## Elastic constant C11, basal-plane Drude plasma energy and Young's modulus for crystals of space group I-4m2 that contain carbon

The data set covers 6 crystals of space group I-4m2 that contain carbon. Their elastic constant C11, basal-plane Drude plasma energy and Young's modulus are computed values, from r2SCAN calculations run in the unnamed code.

```
crystal   C11 (GPa)  basal-plane Drude plasma energy (eV)  Young's modulus (GPa)
VMoC            538                                   4.4                 299.42
Ti2Mo2CN        410                                   3.5                 213.67
VWC             572                                   4.6                 316.57
Ta2Mo2CN        562                                   4.4                 393.69
TiWC            485                                   3.2                 278.14
WMoC            678                                   4.7                 469.07
```

The highest basal-plane Drude plasma energy in the table belongs to WMoC (4.7 eV), and the lowest to TiWC (3.2 eV). Sorting the table by basal-plane Drude plasma energy shows that the elastic constant C11 is mostly higher where the basal-plane Drude plasma energy is higher, though not in every case. One counter-example is Ti2Mo2CN, whose basal-plane Drude plasma energy of 3.5 eV is higher than the 3.2 eV of TiWC. Even so, its elastic constant C11 is lower, at 410 GPa compared with 485 GPa.